All values in the table come from PBE+U calculations in GPAW, and they cover the density of states near the Fermi level, maximum atomic spin moment and degree of spin polarisation near the Fermi level of 11 crystals of space group P4/mmm that contain oxygen. For the geometries, I used structures relaxed with PBEsol.

| crystal | DOS within 0.2 eV of the Fermi level (states/eV per atom) | max. spin moment of an atom (μB) | degree of spin polarisation (%) |
|---|---|---|---|
| Ba2NbFeO6 | 0.042 | 4.196 | 46.0 |
| Sr2VFeO6 | 0.117 | 3.995 | 100.0 |
| La2TiFeO6 | 0.217 | 3.982 | 71.4 |
| Sr2FeCoO6 | 0.413 | 3.584 | 46.2 |
| SrFeNO2 | 0.379 | 3.439 | 92.8 |
| SrFeCO2 | 0.195 | 3.247 | 33.9 |
| La2VCoO6 | 0.327 | 3.009 | 1.7 |
| SrMnCO2 | 0.305 | 2.991 | 2.7 |
| Sr2MnCoO6 | 0.471 | 2.977 | 47.1 |
| CdCoO3 | 0.429 | 1.981 | 59.5 |
| SrCoCO2 | 0.423 | 1.669 | 46.9 |

The highest density of states near the Fermi level belongs to Sr2MnCoO6 (0.471 states/eV per atom), while Ba2NbFeO6 has the lowest (0.042 states/eV per atom). Crystals with a larger maximum atomic spin moment mostly have a lower density of states near the Fermi level, though not in every case. Against this, Sr2FeCoO6 has a larger maximum atomic spin moment than SrMnCO2 (3.584 μB against 2.991 μB), while its density of states near the Fermi level is higher: 0.413 states/eV per atom against 0.305 states/eV per atom. On average, the density of states near the Fermi level is 0.413 states/eV per atom for the 5 crystals that contain cobalt and 0.209 states/eV per atom for the others.